## Point defects in crystals that contain chromium, calculated maximum atomic spin moment and substitution energy

For 10 point defects in crystals that contain chromium, the maximum atomic spin moment and substitution energy were calculated with PBE. The calculations were run in VASP, and the results are collected in the table.

```
crystal	crystal structure	defect	max. spin moment of an atom (μB)	substitution energy (eV)
CrSb2	Pnnm	Si-doped, cell of 24 atoms	3.0	0.6
CrNiAs	P-62m	P-doped, cell of 27 atoms	2.9	-0.9
Cr2CuSe4	spinel	In-doped, cell of 28 atoms	2.9	-0.4
Cr4AlCuS8	F-43m	Sb-doped, cell of 28 atoms	2.9	2.6
TaCrO4	Cmmm	Sn-doped, −3% biaxial strain in the (001) plane, cell of 24 atoms	2.6	4.4
TiCrCo4	F-43m	W-doped, cell of 24 atoms	2.5	1.0
TaCrMoC3	P3m1	N-doped, +1% biaxial strain in the (0001) plane, cell of 24 atoms	2.1	-0.9
CrMo7N8	Cm	F-doped, cell of 32 atoms	0.9	-0.1
Zr2CrB2	P4/mbm	V-doped, cell of 30 atoms	0.8	0.2
YCrO4	I4_1/a	Ca-doped, cell of 24 atoms	0.7	1.7
```

The largest maximum atomic spin moment in the table is found for Si-doped CrSb2 (3.0 μB), the smallest for Ca-doped YCrO4 (0.7 μB). In this table, substitution energy and maximum atomic spin moment do not appear to be related in any clear way.

The energies listed are for neutral defects. Atoms removed or added are exchanged with the pure elements.